## Calculated band gap and effective hole mass of crystals that contain oxygen

Calculations with PBE, run in Quantum ESPRESSO, supplied the band gap and effective hole mass of the 6 crystals that contain oxygen collected in the table below. These calculations started from structures already relaxed with PBEsol.

| crystal | structure | band gap (eV) | hole mass (mₑ) |
|---|---|---|---|
| ZrGeO4 | Cmmm | 1.5 | 1.73 |
| Ti2GeSnO8 | P-1 | 1.7 | 1.94 |
| Sr2TiO4 | I4/mmm | 2.1 | 1.49 |
| In2Ge2O7 | C2/m | 2.1 | 1.28 |
| ZrTiPb2O6 | R3m | 2.6 | 0.63 |
| LuScO3 | P3m1 | 3.8 | 0.81 |

The band gap and the effective hole mass tend to pull in opposite directions: where the band gap is larger, the effective hole mass is usually smaller. Not every crystal follows suit. Although Ti2GeSnO8 exceeds ZrGeO4 in band gap, with 1.7 eV against 1.5 eV, its effective hole mass of 1.94 mₑ is larger than that of ZrGeO4, which is 1.73 mₑ.

Band gaps calculated with PBE are usually smaller than the measured ones.